Results for crystals of space group R-3 that contain oxygen: minimum direct gaps

We calculated minimum direct gaps for 9 crystals of space group R-3 that contain oxygen with HSEsol in the unnamed code, and the results are collected in the table below. We did not relax the structures in this step. That had already been done with PBEsol. The mean atomic mass in the table is not a calculated result. It follows directly from the formula.

| crystal | minimum direct gap (eV) | mean atomic mass (u) |
|---|---|---|
| Ba2TaBiO6 | 3.54 | 76 |
| Ga2O3 | 4.67 | 37 |
| Sc2O3 | 5.93 | 28 |
| WTeO6 | 3.69 | 51 |
| In2O3 | 2.64 | 56 |
| TiZnO3 | 4.75 | 32 |
| CaTiO3 | 5.40 | 27 |
| CdTiO3 | 4.71 | 42 |
| Al2O3 | 7.71 | 20 |

For minimum direct gap, the range runs from 2.64 eV for In2O3 up to 7.71 eV for Al2O3. In most cases a larger minimum direct gap goes along with a lower mean atomic mass. The trend breaks for Ba2TaBiO6 and In2O3. With 3.54 eV against 2.64 eV, the minimum direct gap of Ba2TaBiO6 is larger, while its mean atomic mass of 76 u is higher than the 56 u of In2O3. In Al2O3 7.71 eV, Ga2O3 4.67 eV, In2O3 2.64 eV, where only one element changes down a group, the minimum direct gap decreases step by step.